Isotopically pure lattice thermal conductivity at 300 K and minimum optical phonon frequency of crystals that contain barium from calculation

Below are the calculated isotopically pure lattice thermal conductivity at 300 K and minimum optical phonon frequency of 6 crystals that contain barium. All values come from PBEsol calculations in the unnamed plane-wave code.

| crystal | structure | lattice thermal conductivity at 300 K, single isotopes (W/(m K)) | min. optical phonon at Γ (cm⁻¹) |
|---|---|---|---|
| Ba2TaAlO6 | Fm-3m | 9 | 135 |
| Ba2ZrGeO6 | Fm-3m | 9 | 126 |
| Ba2TiSnO6 | Fm-3m | 7 | 120 |
| BaS3 | P-42_1m | 2 | 77 |
| BaTi2PbO6 | Pmm2 | 4 | 59 |
| BaSe3 | P-42_1m | 1 | 59 |

Crystals with a higher minimum optical phonon frequency mostly have a higher isotopically pure lattice thermal conductivity at 300 K as well. BaS3 and BaTi2PbO6 run against this tendency. The minimum optical phonon frequency is 77 cm⁻¹ for BaS3 and 59 cm⁻¹ for BaTi2PbO6, but the isotopically pure lattice thermal conductivity at 300 K of BaS3, 2 W/(m K), is lower than that of BaTi2PbO6, 4 W/(m K).